For 15 hafnium vacancies in crystals that contain nitrogen, we calculated the defect formation energy, maximum shift of a host atom, outward shift of the neighbours and density of states near the Fermi level with PBE, using VASP 6.6.1. The results are collected in the table below.

| crystal | crystal structure | defect | defect formation energy (eV) | max. shift of a host atom (Å) | mean outward shift of neighbours (Å) | DOS within 0.4 eV of the Fermi level (states/eV per atom) |
|---|---|---|---|---|---|---|
| Zr3Hf3CN5 | Cm | Hf vacancy (site 1 of 3), cell of 35 atoms | 4.713 | 0.14 | 0.1 | 0.3 |
| Zr2HfN3 | P-3m1 | Hf vacancy, cell of 35 atoms | 2.759 | 0.12 | 0.1 | 0.3 |
| Hf4C3N | Pm-3m | Hf vacancy (next to 4 C and 2 N), cell of 31 atoms | 6.584 | 0.12 | 0.1 | 0.2 |
| ZrHfTiN3 | P3m1 | Hf vacancy, cell of 23 atoms | 2.715 | 0.12 | 0.1 | 0.3 |
| Hf5CN4 | I4/m | Hf vacancy (next to 2 C and 4 N), cell of 29 atoms | 3.145 | 0.13 | 0.1 | 0.2 |
| Hf2TiCN2 | P-3m1 | Hf vacancy, cell of 23 atoms | 5.299 | 0.13 | 0.1 | 0.3 |
| ZrHf4N5 | R-3m | Hf vacancy (site 1 of 2), cell of 29 atoms | 1.917 | 0.09 | 0.1 | 0.3 |
| ZrHf5N6 | P-3m1 | Hf vacancy (site 1 of 3), cell of 35 atoms | 1.907 | 0.09 | 0.1 | 0.3 |
| Hf3TiN4 | Pmm2 | Hf vacancy (site 1 of 3), cell of 31 atoms | 3.723 | 0.10 | 0.1 | 0.3 |
| HfTiN2 | Cm | Hf vacancy (site 3 of 3), cell of 23 atoms | 2.599 | 0.11 | 0.1 | 0.3 |
| HfN | NiAs type | Hf vacancy, −3% biaxial strain in the (0001) plane, cell of 35 atoms | 3.050 | 0.08 | 0.1 | 0.3 |
| Zr2HfTiN4 | P4/mmm | Hf vacancy, cell of 31 atoms | 3.002 | 0.10 | 0.1 | 0.4 |
| HfTaN2 | P-6m2 | Hf vacancy, cell of 35 atoms | 1.103 | 0.08 | 0.1 | 0.3 |
| HfWN2 | P-6 | Hf vacancy (6-fold site), cell of 35 atoms | 4.217 | 0.16 | 0.1 | 0.2 |
| HfTi3CN3 | P4/mmm | Hf vacancy, cell of 31 atoms | 4.984 | 0.13 | 0.0 | 0.3 |

The maximum shift of a host atom and the defect formation energy largely go together in this set: a larger maximum shift of a host atom usually comes with a higher defect formation energy. Compare the Hf vacancy in HfTiN2 and the Hf vacancy in HfN. The Hf vacancy in HfTiN2 has the larger maximum shift of a host atom, 0.11 Å against 0.08 Å, yet the defect formation energy of the Hf vacancy in HfTiN2, at 2.599 eV, is lower than the 3.050 eV of the Hf vacancy in HfN.

We treat the defects as neutral and take their energies with respect to exchanging atoms with the pure elements.